With PBEsol in VASP, the lattice parameter b and density were calculated for 6 crystals of space group Ama2 that contain gold. The table collects the results. Unlike the other columns, the mean atomic mass was not calculated but taken from the formula.

| crystal | mean atomic mass (u) | b (Å) | density (g/cm³) |
|---|---|---|---|
| ZrTa2Au | 162.5 | 7.4992 | 14.80 |
| Zr2TaAu | 140.1 | 7.5849 | 12.17 |
| Ag2AuSn | 132.9 | 10.3428 | 12.08 |
| AuPd2Sn | 132.1 | 10.0099 | 13.30 |
| Cu2AuSn | 110.7 | 10.1641 | 11.73 |
| Ni2AuSn | 108.3 | 9.7377 | 12.43 |

The largest lattice parameter b in the table belongs to Ag2AuSn, at 10.3428 Å, and the smallest to ZrTa2Au, at 7.4992 Å. As a tendency, lattice parameter b drops as density grows. Entries with a higher density generally show a smaller lattice parameter b.

Not every pair follows this. AuPd2Sn has a higher density than Zr2TaAu, 13.30 g/cm³ against 12.17 g/cm³, yet its lattice parameter b is larger: 10.0099 Å against 7.5849 Å. Zr2TaAu and Ag2AuSn have nearly the same density (12.17 g/cm³ and 12.08 g/cm³) but clearly different lattice parameter b: 7.5849 Å against 10.3428 Å.